### Calculated Young's modulus, density, mean nearest-neighbour distance and Poisson's ratio for crystals of space group C2/m that contain molybdenum

We calculated Young's modulus, density, mean nearest-neighbour distance and Poisson's ratio for 10 crystals of space group C2/m that contain molybdenum with MACE-MPA-0, using MACE 0.3.16. The table gives the results.

```
crystal,Young's modulus (GPa),density (g/cm³),mean nearest-neighbour distance (Å),Poisson's ratio
MgMoPb2O6,142.3,8.0,2.097,0.32
ZrTi2MoSi4,150.6,5.1,2.517,0.32
NbRu4Mo,162.6,10.9,2.607,0.41
NbCo4Mo,176.8,9.2,2.535,0.35
NbMo7,291.0,9.9,2.739,0.34
TaMo7,297.7,11.1,2.737,0.34
NbW2Mo3,316.7,12.8,2.744,0.33
W6Mo,387.9,17.8,2.744,0.32
ZrTi2MoC4,442.9,6.3,2.164,0.23
HfTa2Mo2C5,475.8,11.8,2.196,0.26
```

Where the mean nearest-neighbour distance is larger, the density is mostly higher as well. An exception: the mean nearest-neighbour distance of NbMo7 is larger than that of HfTa2Mo2C5 (2.739 Å against 2.196 Å), whereas its density is lower (9.9 g/cm³ against 11.8 g/cm³).

NbMo7 and W6Mo match closely in mean nearest-neighbour distance, at 2.739 Å and 2.744 Å, while their density values, 9.9 g/cm³ and 17.8 g/cm³, are clearly apart. W6Mo has the highest density in the table, 17.8 g/cm³. The lowest density, 5.1 g/cm³, belongs to ZrTi2MoSi4.